**Table of band gap, lattice parameter c and formation energy for crystals of space group C2/c that contain sulfur**

The band gap, lattice parameter c and formation energy of 9 crystals of space group C2/c that contain sulfur are listed below. They were computed with the unnamed plane-wave code, using r2SCAN. The mean atomic mass follows directly from the formula. No calculation is needed for it.

\begin{tabular}{lrrrr}
\hline
crystal & band gap (eV) & c (Å) & formation energy (eV/atom) & mean atomic mass (u) \\
\hline
AuSbS3 & 0.000 & 7.517 & -0.05 & 83 \\
InAuS3 & 0.652 & 7.313 & -0.35 & 82 \\
V2S5 & 0.317 & 5.916 & -0.84 & 37 \\
Nb2S5 & 0.565 & 6.943 & -0.90 & 49 \\
Ta2S5 & 0.628 & 6.718 & -0.95 & 75 \\
ScPS2 & 0.000 & 6.164 & -1.01 & 35 \\
ScAsS2 & 0.000 & 6.217 & -1.14 & 46 \\
ScSbS2 & 0.000 & 6.397 & -1.35 & 58 \\
BaTiS4 & 1.602 & 5.701 & -1.55 & 52 \\
\hline
\end{tabular}

The lattice parameter c ranges from 5.701 Å for BaTiS4 to 7.517 Å for AuSbS3. As a tendency, the mean atomic mass is higher in crystals whose lattice parameter c is larger. This does not hold for every pair. Compare Nb2S5 with ScSbS2. The lattice parameter c is larger for Nb2S5 (6.943 Å) than for ScSbS2 (6.397 Å). Still, the mean atomic mass of Nb2S5 is lower, at 49 u against 58 u. ScPS2 and BaTiS4 also depart from the trend. With 6.164 Å, ScPS2 has a larger lattice parameter c than BaTiS4, which has 5.701 Å. The mean atomic mass of ScPS2 (35 u) is still lower than the mean atomic mass of BaTiS4 (52 u). Consider ScPS2 6.164 Å, ScAsS2 6.217 Å, ScSbS2 6.397 Å. Only one element changes, going down its group. The lattice parameter c grows each time.